# Maximum atomic spin moment, degree of spin polarisation near the Fermi level and density of states near the Fermi level of crystals of four elements

8 crystals of four elements, maximum atomic spin moment, degree of spin polarisation near the Fermi level and density of states near the Fermi level. All values calculated with optB88-vdW in SIESTA 5.4.2. The calculations use structures relaxed earlier with PBE+D3(BJ).

```
crystal,max. spin moment of an atom (μB),degree of spin polarisation (%),DOS within 0.2 eV of the Fermi level (states/eV per atom)
Al2CuSiO6 (P-3m1),0.617,96.0,0.30
VPtSe2S2 (C2/m),1.238,66.1,0.39
HfVPtTe6 (P3m1),1.859,52.3,0.50
ZrHfVTe6 (P3m1),1.591,44.5,0.49
HfVSnTe6 (P3m1),1.779,43.8,0.59
HfTiVTe6 (P3m1),1.521,39.5,0.51
HfTaVSe6 (P3m1),1.255,37.7,0.45
VInSe2S2 (P-6m2),0.596,34.9,0.66
```

In most cases, the higher the degree of spin polarisation near the Fermi level, the lower the density of states near the Fermi level. One exception: HfVPtTe6, with degree of spin polarisation near the Fermi level 52.3 %, has a density of states near the Fermi level of 0.50 states/eV per atom, while HfTaVSe6, with degree of spin polarisation near the Fermi level 37.7 %, has 0.45 states/eV per atom. So HfVPtTe6 has the higher degree of spin polarisation near the Fermi level but its density of states near the Fermi level is higher.